## Films that contain thallium: electron affinity, minimum direct gap and ionisation energy

The table below lists the electron affinity, minimum direct gap and ionisation energy of 7 films that contain thallium, all calculated with LDA in VASP 6.6.1.

| crystal | crystal structure | film | electron affinity (eV) | minimum direct gap (eV) | ionisation energy (eV) |
|---|---|---|---|---|---|
| Na2YTlF8(11-20) | – | 8 Å, Tl at the surface | 4.60 | 3.58 | 8.088 |
| CsTl2Cl3(110) | – | 8 Å, Tl at the surface | 4.15 | 2.59 | 6.317 |
| InTlSe2(101) | I4/mcm | 5.1 Å | 3.90 | 1.59 | 5.495 |
| TlBiTeSe(11-20) | R3m | 4.3 Å | 3.85 | 1.13 | 4.937 |
| GaTlSe2(100) | I4/mcm | 7.8 Å | 5.14 | 0.90 | 5.892 |
| InTlTe2(101) | I4/mcm | 5.4 Å | 4.23 | 0.86 | 5.090 |
| TlSe(101) | I4/mcm | 5.2 Å | 4.11 | 0.82 | 4.748 |

Crystals with a higher ionisation energy mostly have a larger minimum direct gap as well. The trend does not hold for GaTlSe2(100) and InTlSe2(101). The ionisation energy of GaTlSe2(100) (5.892 eV) exceeds that of InTlSe2(101) (5.495 eV), while the minimum direct gap of GaTlSe2(100) (0.90 eV) is smaller than the 1.59 eV of InTlSe2(101).